**Computed ionisation energy, electron affinity and minimum direct gap of films that contain aluminium**

We calculated the ionisation energy, electron affinity and minimum direct gap of 10 films that contain aluminium with HSEsol in VASP, and the table collects the results. A relaxation with PBEsol preceded these calculations and fixed the structures.

```
crystal               crystal structure                     film  ionisation energy (eV)  electron affinity (eV)  minimum direct gap (eV)
TaAlTeO3(001)                         –  10 Å, Te at the surface                   4.715                    4.14                     0.64
Sc2AlGaN4(11-20)                   P3m1                    8.3 Å                   5.124                    1.98                     3.15
Al2CS(11-20)                        R3m                    6.9 Å                   5.407                    3.52                     1.93
AlN(110)                      rock salt                    5.7 Å                   5.441                    3.50                     1.94
AlGaCu2O4(001)                     Pnnm                    4.4 Å                   5.571                    3.32                     2.28
Al3InN4(11-20)                     P3m1                    8.0 Å                   6.115                    3.61                     2.51
Al2CO(11-20)                      P-6m2                    3.5 Å                   6.117                    3.02                     3.54
Al5As2P3(11-20)                     R3m                    3.9 Å                   6.376                    3.59                     2.90
AlPS4(100)                          I-4                   11.1 Å                   7.200                    4.21                     3.12
Y6Sc3Al3S4O14(11-20)                  –    8 Å, S at the surface                   7.972                    3.54                     4.45
```

The minimum direct gap ranges from 0.64 eV for TaAlTeO3(001) to 4.45 eV for Y6Sc3Al3S4O14(11-20). A higher ionisation energy tends to go with a larger minimum direct gap in this table.

For AlGaCu2O4(001) and Sc2AlGaN4(11-20), the ionisation energy is 5.571 eV and 5.124 eV, and the minimum direct gap is 2.28 eV and 3.15 eV. Here the crystal with the higher ionisation energy has the smaller minimum direct gap, against the tendency. Another exception is AlPS4(100) compared with Al2CO(11-20). Although AlPS4(100) has the higher ionisation energy, 7.200 eV against 6.117 eV for Al2CO(11-20), it has a smaller minimum direct gap: 3.12 eV against 3.54 eV.